Surface energy and mean nearest-neighbour distance of films with (0001) faces

We calculate the surface energy and mean nearest-neighbour distance of 14 films with (0001) faces with PET-OMAD-S, using UPET 0.3.1, and collect the results in the table below.

| crystal | crystal structure | film | surface energy (J/m²) | mean nearest-neighbour distance (Å) |
|---|---|---|---|---|
| Hf3Sb(0001) | P6_3/mmc | 5.2 Å | 1.3 | 2.968 |
| Cu(0001) | hcp | 8.3 Å | 1.6 | 2.512 |
| Al(0001) | P6_3/mmc | 16.5 Å | 1.0 | 2.833 |
| Pd(0001) | hcp | 4.6 Å | 1.5 | 2.719 |
| Lu2O3(0001) | P-3m1 | 11.4 Å | 0.3 | 2.230 |
| Ru(0001) | hcp | 10.6 Å | 2.8 | 2.573 |
| Ti3Ga(0001) | P6_3/mmc | 11.5 Å | 1.9 | 2.739 |
| Ge3N4(0001) | P6_3/m | 6.2 Å | 2.0 | 1.779 |
| Ge(0001) | P6_3/mmc | 17.4 Å | 0.4 | 2.889 |
| NbSi2(0001) | P6_422 | 17.5 Å | 2.1 | 2.556 |
| SnO2(0001) | P3_121 | 10.4 Å | 0.6 | 1.944 |
| Ag(0001) | R-3m | 14.0 Å | 1.0 | 2.856 |
| Y2O3(0001) | P-3m1 | 17.7 Å | 0.9 | 2.260 |
| NbGe2(0001) | P6_222 | 9.1 Å | 1.7 | 2.621 |

Across the table, mean nearest-neighbour distance and surface energy vary without a clear pattern between them. On average, the surface energy comes to 0.6 J/m² for the 3 crystals that contain oxygen and to 1.6 J/m² for the rest. The surface energy ranges from 0.3 J/m² for Lu2O3(0001) to 2.8 J/m² for Ru(0001).